Table of density of states near the Fermi level, density and volume per atom for crystals that contain nitrogen

Calculated values only: density of states near the Fermi level, density and volume per atom of 17 crystals that contain nitrogen, obtained with the unnamed plane-wave code at the HSEsol level.

```
crystal    structure  DOS within 0.2 eV of the Fermi level (states/eV per atom)  density (g/cm³)  volume per atom (Å³)
Ti2CN           Pnnm                                                      0.250              5.3                  9.51
Ti2AlN      P6_3/mmc                                                      0.352              4.5                 12.66
NbN          WC type                                                      0.035              8.5                 10.50
TiNb2MoN4       P3m1                                                      0.292              8.0                  9.99
WMoN            Imma                                                      0.384             13.8                 11.75
Zr2Nb2CN3       P4mm                                                      0.277              7.8                 11.18
Ta2NbRuN4       Pmm2                                                      0.235             12.2                 10.43
Zr2CN           Pnnm                                                      0.218              7.1                 12.19
Hf2Nb2CN3       P4mm                                                      0.268             11.2                 11.04
TiRu2MoN4       P3m1                                                      0.374              8.6                  9.67
Nb4CN2         I-4m2                                                      0.356              8.3                 11.73
Ti2Nb2CN3       P4mm                                                      0.310              7.0                  9.93
Hf4CN2         I-4m2                                                      0.461             13.5                 13.29
Nb4VC2N3       P-6m2                                                      0.351              7.9                 10.31
Ti2N       CdI2 type                                                      0.726              5.1                 11.90
Nb4WC2N3       P-6m2                                                      0.290              9.8                 10.54
Nb2AlN      P6_3/mmc                                                      0.197              7.0                 13.53
```

The density and the density of states near the Fermi level do not follow each other in any clear way here. The density ranges from 4.5 g/cm³ for Ti2AlN to 13.8 g/cm³ for WMoN.